Calculated values of work function and mean nearest-neighbour distance across films with (11-20) faces that contain carbon

For 8 films with (11-20) faces that contain carbon, we calculated the work function and mean nearest-neighbour distance with PBEsol, using the unnamed plane-wave code, and the results are collected in the table below.

| crystal | crystal structure | film | work function (eV) | mean nearest-neighbour distance (Å) |
|---|---|---|---|---|
| Si3Ge4C(11-20) | R3m | 7.5 Å | 4.72 | 2.22 |
| Zr3NbC2N2(11-20) | R-3m | 4.8 Å | 3.35 | 2.19 |
| TaC(11-20) | – | 11 Å, C at the surface | 4.12 | 2.17 |
| HfTaC2(11-20) | R-3m | 9.6 Å | 3.81 | 2.16 |
| HfTiCN(11-20) | R-3m | 4.7 Å | 3.58 | 2.13 |
| TaNbC(11-20) | P3m1 | 9.3 Å | 3.56 | 2.12 |
| Ta2C(11-20) | R-3m | 6.2 Å | 3.95 | 2.10 |
| Ta2Nb2C3(11-20) | R3m | 7.8 Å | 3.92 | 2.10 |

Within this table, the work function and the mean nearest-neighbour distance show no clear relation to each other. The 3 crystals that contain niobium have a mean work function of 3.61 eV, while the others average 4.04 eV.